## Notes on elastic constant C13 and elastic constant C33 of crystals that contain silicon

For 10 crystals that contain silicon I calculated the elastic constant C13 and elastic constant C33 with HISS, using the unnamed code. The results are in the table.

| crystal | C13 (GPa) | C33 (GPa) |
|---|---|---|
| BaMgSi3 (I-4m2) | 49.79 | 55.75 |
| Zn2SiSnO6 (R3) | 155.31 | 361.12 |
| ZrTa2SiC4 (P3m1) | 143.76 | 281.34 |
| HfZn2SiO6 (R3) | 152.52 | 299.94 |
| MgAg2SiSe4 (I-42m) | 45.25 | 70.05 |
| HfTa2SiC4 (P3m1) | 145.65 | 291.06 |
| Ti2SiGeO8 (I-4m2) | 198.45 | 430.03 |
| Ca6SiGeO2 (P4/mmm) | 27.16 | 143.47 |
| SiGeSn2O8 (I-4m2) | 169.42 | 475.79 |
| MgCu2SiSe4 (I-42m) | 51.88 | 81.09 |

On the whole, the elastic constant C33 is higher where the elastic constant C13 is higher. I note BaMgSi3 against Ca6SiGeO2 as an exception: the elastic constant C13 is 49.79 GPa vs. 27.16 GPa, so the elastic constant C13 of BaMgSi3 is higher, while its elastic constant C33, 55.75 GPa, is lower than the 143.47 GPa I get for Ca6SiGeO2. I keep in mind that calculations like these say nothing about whether each crystal can be made, and some exist only on paper.